Each row of the table is one of 6 crystals that contain scandium. The Poisson's ratio, Young's modulus and density are given for each. The calculations used r2SCAN+SOC and were run in VASP 6.6.1.

```
crystal     structure  Poisson's ratio  Young's modulus (GPa)  density (g/cm³)
ScAl3      Cu3Au type             0.18                 182.96              3.1
ScN         rock salt             0.19                 401.74              4.3
Sc2AlGaN4      P4/mmm             0.20                 391.74              4.9
Sc2AlInN4      P4/mmm             0.21                 347.82              5.4
ScF3        ReO3 type             0.31                 113.97              2.6
ScIn3      Cu3Au type             0.33                  66.49              7.1
```

In this set, ScIn3 has the highest Poisson's ratio: 0.33. ScAl3 lies at the other end, with 0.18. The Young's modulus and the Poisson's ratio tend to move in opposite directions in this table. A crystal with a higher Young's modulus will most often have a lower Poisson's ratio. A few may break the pattern. Here is a case that breaks the rule. Sc2AlGaN4 has a Young's modulus of 391.74 GPa, ScAl3 one of 182.96 GPa. So the Young's modulus is higher for Sc2AlGaN4. Its Poisson's ratio is 0.20, though, and that is higher than 0.18 for ScAl3. Look at the 3 crystals that contain aluminium. On average their Poisson's ratio is 0.20. For all the others it is 0.28.